We calculated the mean nearest-neighbour distance and density of 8 crystals of space group Pmmm with MEAM. The calculations used LAMMPS. The table gives the results. The mean atomic mass is not a calculated result. It follows from the formula.

\begin{tabular}{lrrr}
\hline
crystal & mean atomic mass (u) & mean nearest-neighbour distance (Å) & density (g/cm³) \\
\hline
MnCo3 & 58 & 2.4952 & 8.59 \\
Fe6Co5Ni & 57 & 2.4671 & 8.19 \\
NiCu3 & 62 & 2.5232 & 8.95 \\
Fe3Co3Ni2 & 58 & 2.5037 & 8.47 \\
Ni5Pt & 81 & 2.4940 & 11.62 \\
Mn3Fe9Co4 & 56 & 2.4753 & 7.99 \\
Mn2Fe3Co3 & 57 & 2.4500 & 8.21 \\
Fe2Co3Ni3 & 58 & 2.5026 & 8.56 \\
\hline
\end{tabular}

The mean atomic mass largely follows the density. Crystals with a higher density mostly show a higher mean atomic mass. Density is the mean atomic mass divided by the volume per atom. With mass in u and volume in Å³, multiplying by 1.6605 gives g/cm³. For the 5 crystals that contain iron, the density averages 8.28 g/cm³. The remaining crystals average 9.72 g/cm³.